The table below gives calculated mean nearest-neighbour distance and density for 12 crystals of space group R3m, obtained with r2SCAN as implemented in VASP. Please note that the mean atomic mass is fixed by the formula alone and is not one of the calculated quantities.

| crystal | mean nearest-neighbour distance (Å) | density (g/cm³) | mean atomic mass (u) |
|---|---|---|---|
| Ti5Nb2C3N4 | 2.1509 | 6.0 | 36.9 |
| Al3In2N5 | 1.9472 | 5.1 | 38.1 |
| ZnGeN2 | 1.8715 | 6.0 | 41.5 |
| CdSiN2 | 1.8296 | 5.7 | 42.1 |
| NbVCO | 2.1107 | 6.8 | 43.0 |
| SiGe | 2.3901 | 3.9 | 50.4 |
| Ti2TaMoC4 | 2.1834 | 8.3 | 52.6 |
| Ga2B3As5 | 2.1467 | 5.3 | 54.6 |
| Cd3GeS4 | 2.5645 | 5.4 | 67.3 |
| Ta5V2SiC6 | 2.1966 | 11.5 | 79.1 |
| HfSeS | 2.5836 | 6.6 | 96.5 |
| Ag3Pd3Sn2 | 2.7803 | 10.6 | 110.0 |

At 2.7803 Å, the mean nearest-neighbour distance of Ag3Pd3Sn2 is the largest in the table, whereas that of CdSiN2, at 1.8296 Å, is the smallest. In most cases, the entries with a higher mean atomic mass are also those with a larger mean nearest-neighbour distance. The trend does not hold for CdSiN2 and Ti5Nb2C3N4. Although CdSiN2 has the higher mean atomic mass of the two (42.1 u versus 36.9 u), its mean nearest-neighbour distance of 1.8296 Å is smaller than that of Ti5Nb2C3N4 (2.1509 Å).